Density of states near the Fermi level, mean nearest-neighbour distance and surface energy for films with (10-10) faces

11 films with (10-10) faces are listed below with their density of states near the Fermi level, mean nearest-neighbour distance and surface energy. All values were calculated with PBE in VASP.

```json
[
  {"crystal": "Ti(10-10)", "crystal structure": "hcp", "film": "12.7 Å", "DOS within 0.2 eV of the Fermi level (states/eV per atom)": 1.562, "mean nearest-neighbour distance (Å)": 2.8418, "surface energy (J/m²)": 2.0},
  {"crystal": "Ir(10-10)", "crystal structure": "hcp", "film": "7.1 Å", "DOS within 0.2 eV of the Fermi level (states/eV per atom)": 1.438, "mean nearest-neighbour distance (Å)": 2.6503, "surface energy (J/m²)": 2.2},
  {"crystal": "NiAuSn2(10-10)", "crystal structure": "P-3m1", "film": "10.9 Å", "DOS within 0.2 eV of the Fermi level (states/eV per atom)": 0.610, "mean nearest-neighbour distance (Å)": 2.6299, "surface energy (J/m²)": 0.8},
  {"crystal": "NiSb(10-10)", "crystal structure": "NiAs type", "film": "10.3 Å", "DOS within 0.2 eV of the Fermi level (states/eV per atom)": 0.692, "mean nearest-neighbour distance (Å)": 2.5559, "surface energy (J/m²)": 0.8},
  {"crystal": "NiPd(10-10)", "crystal structure": "R-3m", "film": "4.7 Å", "DOS within 0.2 eV of the Fermi level (states/eV per atom)": 1.696, "mean nearest-neighbour distance (Å)": 2.4665, "surface energy (J/m²)": 1.6},
  {"crystal": "CoAuAs2(10-10)", "crystal structure": "P-3m1", "film": "6.7 Å", "DOS within 0.2 eV of the Fermi level (states/eV per atom)": 0.753, "mean nearest-neighbour distance (Å)": 2.4250, "surface energy (J/m²)": 0.5},
  {"crystal": "Ni2Ge3(10-10)", "crystal structure": "P-3m1", "film": "7.0 Å", "DOS within 0.2 eV of the Fermi level (states/eV per atom)": 0.582, "mean nearest-neighbour distance (Å)": 2.3492, "surface energy (J/m²)": 1.0},
  {"crystal": "AlCo2Si2(10-10)", "crystal structure": "P-3m1", "film": "10.2 Å", "DOS within 0.2 eV of the Fermi level (states/eV per atom)": 0.507, "mean nearest-neighbour distance (Å)": 2.2804, "surface energy (J/m²)": 2.2},
  {"crystal": "TaN(10-10)", "crystal structure": "P-62m", "film": "12.1 Å", "DOS within 0.2 eV of the Fermi level (states/eV per atom)": 0.358, "mean nearest-neighbour distance (Å)": 2.0927, "surface energy (J/m²)": 2.7},
  {"crystal": "Ta2NbC3(10-10)", "crystal structure": "P-3m1", "film": "5.5 Å", "DOS within 0.2 eV of the Fermi level (states/eV per atom)": 0.378, "mean nearest-neighbour distance (Å)": 2.0488, "surface energy (J/m²)": 3.2},
  {"crystal": "TaSiC2(10-10)", "crystal structure": "P6_3mc", "film": "5.6 Å", "DOS within 0.2 eV of the Fermi level (states/eV per atom)": 0.404, "mean nearest-neighbour distance (Å)": 1.8931, "surface energy (J/m²)": 1.6}
]
```

NiPd(10-10) has the highest density of states near the Fermi level in the table (1.696 states/eV per atom), and TaN(10-10) has the lowest density of states near the Fermi level (0.358 states/eV per atom). Where the density of states near the Fermi level is higher, the mean nearest-neighbour distance is usually larger too. Compare NiPd(10-10) and Ir(10-10): density of states near the Fermi level 1.696 states/eV per atom against 1.438 states/eV per atom, mean nearest-neighbour distance 2.4665 Å against 2.6503 Å. Despite the higher density of states near the Fermi level, NiPd(10-10) has the smaller mean nearest-neighbour distance. The same holds for CoAuAs2(10-10) against NiAuSn2(10-10): density of states near the Fermi level 0.753 states/eV per atom against 0.610 states/eV per atom, hence higher for CoAuAs2(10-10), while the mean nearest-neighbour distance of CoAuAs2(10-10) (2.4250 Å) is smaller than the 2.6299 Å of NiAuSn2(10-10). Mean density of states near the Fermi level: 0.380 states/eV per atom for the 3 crystals that contain tantalum, 0.980 states/eV per atom for the rest.